The maximum gap near the Fermi level and defect formation energy of 8 point defects in crystals that contain titanium appear in the table that follows. They come from calculations with PBEsol, carried out in Quantum ESPRESSO 7.5.

\begin{tabular}{lrrrr}
\hline
crystal & crystal structure & defect & max. gap near the Fermi level (eV) & defect formation energy (eV) \\
\hline
HfTiO4 & P2\_1/m & Hf-on-Ti antisite, cell of 24 atoms & 3.7 & -0.914 \\
ZrTiO4 & I-4m2 & Zr-on-Ti antisite, −1\% biaxial strain in the (001) plane, cell of 30 atoms & 2.6 & -0.906 \\
ZrTi3O8 & Pm & O interstitial, cell of 25 atoms & 2.8 & 0.697 \\
ZrHf2TiO8 & P-42m & Li interstitial, cell of 25 atoms & 3.3 & 1.130 \\
ZrHfTiGeO8 & I-4 & O interstitial, cell of 25 atoms & 3.1 & 2.116 \\
SrTiSeO2 & P4mm & Se vacancy, cell of 29 atoms & 0.8 & 3.069 \\
SrCaTi2O6 & I-42m & Ca vacancy, cell of 39 atoms & 2.2 & 8.871 \\
ZrTi2Pb3O9 & Cmm2 & Ti vacancy, cell of 29 atoms & 1.1 & 11.657 \\
\hline
\end{tabular}

Crystals with a higher defect formation energy tend, on the whole, to have a smaller maximum gap near the Fermi level. Compare the Li interstitial in ZrHf2TiO8 with the Zr-on-Ti antisite in ZrTiO4. The defect formation energy of the Li interstitial in ZrHf2TiO8 is higher (1.130 eV against −0.906 eV), while its maximum gap near the Fermi level is larger (3.3 eV against 2.6 eV). Looking down the defect formation energy column, the values run from −0.914 eV for the Hf-on-Ti antisite in HfTiO4 up to 11.657 eV for the Ti vacancy in ZrTi2Pb3O9. Defect energies here refer to neutral defects, with atoms exchanged with the pure elements.